So far, 20 crystals of four elements have been calculated with MACE-MPA-0 in MACE, and their elastic constant C44, Poisson's ratio and elastic constant C33 are listed in the table.

```
crystal      structure  C44 (GPa)  Poisson's ratio  C33 (GPa)
Ge2SnTeSe2        P3m1       13.8             0.30       25.1
In2CdSnO6        P-6m2       34.3             0.41       71.5
Al4GaSb2As3      I-4m2       42.0             0.31       91.0
YCu2PS2         I4/mmm        4.3             0.37      118.7
CaIrSO2         P4/mmm       27.9             0.33      130.1
Mn2AlGaSn2        P4mm       41.0             0.25      138.8
LiCuPt2O6          R32       62.5             0.36      162.5
Al3In3As2N4       P3m1       39.4             0.33      188.2
LiMg6InO8       P4/mmm      113.9             0.23      236.1
Li2NbFe3O8        R-3m       47.5             0.30      238.2
Li2TaNbO6          R-3      105.4             0.22      250.2
Gd2AlGaO6           R3       60.5             0.34      257.9
TiRuPb2O6       P4/mmm       66.9             0.33      267.1
ZrTi2N2O          I4mm       69.0             0.35      314.0
La3Al2RuO9      P4/mmm       65.3             0.32      323.9
Nb2CrCN2         P-3m1      135.5             0.30      338.0
HfNbCrN3          P3m1      132.2             0.32      362.9
CaTiAl2O6       P4/mmm      104.5             0.25      366.8
Ta2NbVC2          P3m1       82.9             0.31      459.7
Ti4Nb2CN5        P-3m1      153.7             0.24      492.0
```

Crystals with a higher elastic constant C44 mostly have a higher elastic constant C33 as well, though not in every case. For LiMg6InO8 and La3Al2RuO9, things go the other way: LiMg6InO8 leads in elastic constant C44 with 113.9 GPa against 65.3 GPa, but its elastic constant C33 is lower, at 236.1 GPa compared with 323.9 GPa.

Ranked by elastic constant C44, Ti4Nb2CN5 stands at the top with 153.7 GPa and YCu2PS2 at the bottom with 4.3 GPa. Of the crystals listed, 3 contain carbon. Their mean elastic constant C44 is 124.0 GPa, while the remaining ones average 60.6 GPa.